**Calculated formation energy, density and volume per atom of crystals of two elements**

For 19 crystals of two elements, the formation energy, density and volume per atom listed here come from calculations with MACE-MPA-0, carried out in MACE 0.3.16. The mean atomic mass does not come from the calculations at all but simply from the composition in the formula.

```
crystal   structure  mean atomic mass (u)  formation energy (eV/atom)  density (g/cm³)  volume per atom (Å³)
Ga2O3          C2/m                    37                      -2.018            5.695                 10.93
RuO2       fluorite                    44                      -0.852            7.600                  9.69
TaC        P6_3/mmc                    96                      -0.459           12.207                 13.12
Li3Au         Fm-3m                    54                      -0.402            5.782                 15.64
PdBi      NiAs type                   158                      -0.331           11.296                 23.18
WSi2         P6_222                    80                      -0.294            9.913                 13.40
NbZn3    Cu3Au type                    72                      -0.165            7.819                 15.35
Ag3O4        P2_1/c                    55                      -0.159            6.705                 13.71
LiAl3    Cu3Au type                    22                      -0.087            2.229                 16.37
Ti3Ni      P6_3/mmc                    51                      -0.082            5.585                 15.04
V6Mo            R-3                    57                      -0.044            6.954                 13.70
TaFe3    Cu3Au type                    87                      -0.042           11.479                 12.60
SiGe           C2/c                    50                       0.011            3.848                 21.73
CoTc3    Cu3Au type                    87                       0.032           10.846                 13.50
RhRu           C2/m                   102                       0.052           12.021                 14.09
Co3Rh         P-6m2                    70                       0.052            9.657                 12.02
NiRu2        I4/mmm                    87                       0.135           10.999                 13.13
CoAg3          R-3m                    96                       0.262            9.691                 16.39
Ta3W4          I4mm                   183                       0.274           17.516                 17.31
```

Of all the crystals listed, Ta3W4 has the highest density, namely 17.516 g/cm³, and LiAl3 the lowest, namely 2.229 g/cm³. As a rule, crystals with a higher density here also have a higher mean atomic mass, though the pattern is not without exceptions. Not every crystal follows suit. Although RuO2 exceeds Li3Au in density, with 7.600 g/cm³ against 5.782 g/cm³, its mean atomic mass of 44 u is lower than that of Li3Au, which is 54 u. Why is Li3Au less dense than RuO2 when its atoms are heavier? Because they are packed less tightly, at 15.64 Å³ per atom against 9.69 Å³, and the extra space outweighs the extra mass. The same kind of departure appears for TaC and PdBi. Here TaC is the crystal with the higher density, at 12.207 g/cm³ rather than 11.296 g/cm³, but its mean atomic mass, 96 u, is lower than the 158 u of PdBi. The atoms of PdBi are heavier than those of TaC, yet PdBi comes out less dense. This is entirely down to the room they occupy, a volume per atom of 23.18 Å³ as opposed to 13.12 Å³ for TaC. With a density of 11.296 g/cm³ for PdBi and 11.479 g/cm³ for TaFe3, the two crystals are nearly matched, but their mean atomic mass is not, at 158 u and 87 u. A mean density of 13.734 g/cm³ for the 3 crystals that contain tantalum stands against 7.915 g/cm³ for all the others.